**Point defects in crystals that contain caesium: gap between filled and empty levels and defect formation energy**

The gap between filled and empty levels and defect formation energy of 15 point defects in crystals that contain caesium were calculated with r2SCAN in GPAW and are listed below.

```
crystal    crystal structure                                             defect  gap between filled and empty levels (eV)  defect formation energy (eV)
CsRbH2                P4/mmm                Rb-on-Cs antisite, cell of 32 atoms                                      2.85                          0.06
CsRbTeSe4                 Cm  Te-on-Se antisite (site 2 of 2), cell of 28 atoms                                      1.23                          0.19
CsCl               rock salt                       Cl vacancy, cell of 31 atoms                                      0.58                          0.21
Cs2SnI6                Fm-3m                  Ne interstitial, cell of 37 atoms                                      0.54                          0.32
CsKHCl                  P4mm                        H vacancy, cell of 31 atoms                                      0.84                          0.82
Cs2PtC2                P-3m1                       Cs vacancy, cell of 29 atoms                                      0.00                          1.84
CsRbICl                 P4mm                       Cl vacancy, cell of 31 atoms                                      0.27                          4.50
CsGaS2                  C2/c                       Ga vacancy, cell of 31 atoms                                      0.56                          4.59
CsSrCl3                 Cmcm         Cl vacancy (5-fold site), cell of 29 atoms                                      0.86                          4.91
CsK3IBr3               Pm-3m                        K vacancy, cell of 31 atoms                                      0.00                          4.94
Cs2BrCl               P4/mmm                       Cs vacancy, cell of 31 atoms                                      0.00                          5.08
CsCdCl3     cubic perovskite                       Cd vacancy, cell of 39 atoms                                      0.00                          5.52
CsRbPdCl6              F-43m                       Rb vacancy, cell of 35 atoms                                      0.00                          6.11
CsCaH3      cubic perovskite                       Ca vacancy, cell of 39 atoms                                      0.00                          7.67
Cs2ReCl6               Fm-3m                       Re vacancy, cell of 35 atoms                                      0.00                          8.27
```

Crystals with a higher defect formation energy mostly have a smaller gap between filled and empty levels. Counterexample: the Cl vacancy in CsSrCl3 and the Ne interstitial in Cs2SnI6. Defect formation energy: 4.91 eV and 0.32 eV. Gap between filled and empty levels: 0.86 eV and 0.54 eV. So the Cl vacancy in CsSrCl3 has the higher defect formation energy and yet the larger gap between filled and empty levels. The 3 crystals that contain hydrogen have a mean gap between filled and empty levels of 1.23 eV, the others one of 0.34 eV.